Below are 10 crystals of space group R-3m that contain germanium. The density and Fermi velocity in the table come from r2SCAN calculations run in the unnamed code. The mean atomic mass is given by the composition, so it does not come out of the calculations.

| crystal | density (g/cm³) | mean atomic mass (u) | mean Fermi velocity (×10⁵ m/s) |
|---|---|---|---|
| W2GeC | 13.95 | 113.1 | 4.63 |
| ZrTaGe2 | 9.09 | 104.4 | 4.73 |
| TiTaGe2 | 8.85 | 93.5 | 4.25 |
| LaCo2Ge | 7.66 | 82.4 | 2.81 |
| ZrMoGe2 | 7.50 | 83.1 | 3.22 |
| MoGeO2 | 7.08 | 50.1 | 6.54 |
| ZrTiGe2 | 6.26 | 71.1 | 4.33 |
| TiGe | 6.19 | 60.2 | 3.91 |
| Sc2GeSe | 4.80 | 60.4 | 5.57 |
| Sc2GeS | 4.15 | 48.7 | 5.16 |

The density ranges from 4.15 g/cm³ for Sc2GeS up to 13.95 g/cm³ for W2GeC. There is a tendency for the mean atomic mass to be higher where the density is higher. The trend breaks for MoGeO2 and Sc2GeSe. Although MoGeO2 has the higher density of the two (7.08 g/cm³ and 4.80 g/cm³), its mean atomic mass is lower, at 50.1 u against 60.4 u. The volume per atom explains why Sc2GeSe ends up less dense than MoGeO2 despite its heavier atoms: 20.9 Å³ versus 11.8 Å³. With density equal to mean atomic mass over volume per atom, the larger volume decides the comparison.